Calculated density and mean nearest-neighbour distance for crystals that contain sulfur

Using GPAW with PBE+D3, the density and mean nearest-neighbour distance were calculated for 10 crystals that contain sulfur. The table below shows what came out. The column with the mean atomic mass is different from the others, because it depends only on the formula and not on any calculation.

```json
[
  {"crystal": "GaS", "structure": "P6_3mc", "mean atomic mass (u)": 50.9, "density (g/cm³)": 3.81, "mean nearest-neighbour distance (Å)": 2.36},
  {"crystal": "Zn2SeS", "structure": "P-4m2", "mean atomic mass (u)": 60.4, "density (g/cm³)": 4.78, "mean nearest-neighbour distance (Å)": 2.37},
  {"crystal": "Zn2TeS", "structure": "R3m", "mean atomic mass (u)": 72.6, "density (g/cm³)": 5.08, "mean nearest-neighbour distance (Å)": 2.41},
  {"crystal": "Al4Se3S", "structure": "P3m1", "mean atomic mass (u)": 47.1, "density (g/cm³)": 3.22, "mean nearest-neighbour distance (Å)": 2.43},
  {"crystal": "Ga4Se3S", "structure": "P3m1", "mean atomic mass (u)": 68.5, "density (g/cm³)": 4.65, "mean nearest-neighbour distance (Å)": 2.45},
  {"crystal": "CdS", "structure": "zinc blende", "mean atomic mass (u)": 72.2, "density (g/cm³)": 4.80, "mean nearest-neighbour distance (Å)": 2.53},
  {"crystal": "Cd2SeS", "structure": "P3m1", "mean atomic mass (u)": 84.0, "density (g/cm³)": 5.23, "mean nearest-neighbour distance (Å)": 2.56},
  {"crystal": "Cd2TeS", "structure": "R3m", "mean atomic mass (u)": 96.1, "density (g/cm³)": 5.42, "mean nearest-neighbour distance (Å)": 2.60},
  {"crystal": "CdS", "structure": "rock salt", "mean atomic mass (u)": 72.2, "density (g/cm³)": 5.96, "mean nearest-neighbour distance (Å)": 2.72},
  {"crystal": "CdS", "structure": "NiAs type", "mean atomic mass (u)": 72.2, "density (g/cm³)": 5.87, "mean nearest-neighbour distance (Å)": 2.73}
]
```

As a rule, crystals with a larger mean nearest-neighbour distance also have a higher density, though the rule does not hold in every case. One exception is given by Al4Se3S and Zn2SeS, with values of mean nearest-neighbour distance of 2.43 Å and 2.37 Å and values of density of 3.22 g/cm³ and 4.78 g/cm³. Here the crystal with the larger mean nearest-neighbour distance, Al4Se3S, has the lower density. Let us look at one more case that does not follow the pattern. For Ga4Se3S the mean nearest-neighbour distance is 2.45 Å and for Zn2TeS it is 2.41 Å, so Ga4Se3S has the larger mean nearest-neighbour distance. Even so, its density of 4.65 g/cm³ is lower than the value of 5.08 g/cm³ for Zn2TeS. Taking the mean density over the 5 crystals that contain cadmium gives 5.46 g/cm³. For the remaining crystals, the mean is 4.31 g/cm³.